Point defects in crystals that contain carbon: gap between filled and empty levels and defect formation energy

For 8 point defects in crystals that contain carbon the calculated gap between filled and empty levels and defect formation energy are given below. The calculations used PBEsol and were run in ABINIT.

```
crystal   crystal structure                                               defect  gap between filled and empty levels (eV)  defect formation energy (eV)
Si8Ge3C5                P-4           Si vacancy (4-fold site), cell of 31 atoms                                      0.00                         2.475
Si3PbC4                Pmm2                    Cu interstitial, cell of 33 atoms                                      0.00                         4.217
SnC                  P6_3mc            C vacancy (site 1 of 2), cell of 31 atoms                                      0.00                         1.880
ZrSiC2                 P3m1    Si-on-Zr antisite (site 3 of 3), cell of 36 atoms                                      0.28                         0.035
SiC                  P6_3mc     Si-on-C antisite (site 1 of 2), cell of 32 atoms                                      0.40                         5.332
Si4SnC5                 I-4  C vacancy (next to 3 Si and 1 Sn), cell of 29 atoms                                      0.45                         3.235
Si2SnC3                P3m1     C-on-Si antisite (site 2 of 2), cell of 54 atoms                                      0.62                         4.637
TiSiC2                 P3m1    Ti-on-Si antisite (site 4 of 4), cell of 48 atoms                                      0.84                         0.085
```

Defect formation energy and gap between filled and empty levels do not appear to be connected in any clear way here. Here the defects carry no charge, and the energies assume that atoms are exchanged with the pure elements.